## Calculated maximum atomic spin moment, formation energy and volume per atom for crystals of space group P3m1

The numbers below are calculated, not measured. They give maximum atomic spin moment, formation energy and volume per atom for 6 crystals of space group P3m1, from LDA runs in VASP. The mean atomic mass column comes straight from the formula, not from the calculations.

```
crystal   max. spin moment of an atom (μB)  formation energy (eV/atom)  mean atomic mass (u)  volume per atom (Å³)
NbReSe3S                             0.000                      −0.588                 91.35                 19.29
Ta3AlCo8                             0.065                      −0.336                 86.77                 11.70
VWTe2S2                              0.512                      −0.589                 92.35                 19.93
CoIrRu                               0.841                       0.095                117.41                 12.50
CoPtIr                               1.336                       0.043                148.74                 13.13
CoNiCu                               1.432                       0.055                 60.39                 10.31
```

VWTe2S2 has the largest volume per atom, at 19.93 Å³. CoNiCu has the smallest, at 10.31 Å³. There is a rough inverse trend. A larger volume per atom mostly comes with a lower formation energy. Ta3AlCo8 and CoIrRu are a counterexample. With 12.50 Å³ against 11.70 Å³, CoIrRu has the larger volume per atom. But its formation energy is higher: 0.095 eV/atom, against −0.336 eV/atom for Ta3AlCo8.